What follows is a table of net spin moments per atom for 8 crystals of three elements, computed with VASP at the LDA level. Structural relaxation was done in a separate, earlier step with PBEsol, and the values here were computed on the resulting structures. The column with the mean atomic mass is taken from the formula of each crystal rather than from the calculations.

```
crystal,structure,mean atomic mass (u),net moment per atom (μB)
FeNiPd2,P4/mmm,81.8,1.11
MnFePt6,Fm-3m,160.2,1.05
MgCoO2,P3m1,28.8,0.75
CoCu4O5,P3m1,39.3,0.27
HfVO4,P2_1,48.9,0.17
AlMo4S8,F-43m,51.3,0.00
CsFeSb,P4/nmm,103.5,0.00
CsMnSb,P4/nmm,103.2,0.00
```

The mean atomic masses do not follow the net spin moments per atom in any clear way across this set.